Crystals of four elements and their calculated mean nearest-neighbour distance and density

The table lists the mean nearest-neighbour distance and density of 14 crystals of four elements, as calculated with r2SCAN in the unnamed plane-wave code.

| crystal | mean nearest-neighbour distance (Å) | density (g/cm³) |
|---|---|---|
| ZrHfSi2O8 (I-4) | 1.7307 | 6.4 |
| TiNbAl5W (P4/mmm) | 2.7699 | 6.0 |
| MgCdPb2Sb4 (I-4) | 2.8498 | 5.9 |
| MgZn3Sb2S (P4/mmm) | 2.6638 | 4.9 |
| Ba2ScCu3O7 (Pmmm) | 2.0447 | 6.2 |
| CdHgTeS (R3m) | 2.6232 | 6.4 |
| InAgHg2Se4 (Cm) | 2.6165 | 6.8 |
| BaLa2TiO6 (R32) | 2.1050 | 5.2 |
| MgAg2SiSe4 (I-42m) | 2.4194 | 4.8 |
| AlGa2In3As6 (C222) | 2.5154 | 5.2 |
| K2Na2Cl2O (I4/mmm) | 2.4282 | 1.9 |
| CuGePS (R3m) | 2.2146 | 4.4 |
| Zr2SiSnO8 (P-1) | 1.9056 | 5.6 |
| NaIn2TlC2 (P-6m2) | 2.5209 | 6.6 |

The highest density in the table belongs to InAgHg2Se4, at 6.8 g/cm³, and the lowest to K2Na2Cl2O, at 1.9 g/cm³. The mean nearest-neighbour distance and the density show no clear relation in this table. For MgAg2SiSe4 and K2Na2Cl2O, the mean nearest-neighbour distance is nearly equal (2.4194 Å and 2.4282 Å), while the density differs markedly (4.8 g/cm³ and 1.9 g/cm³).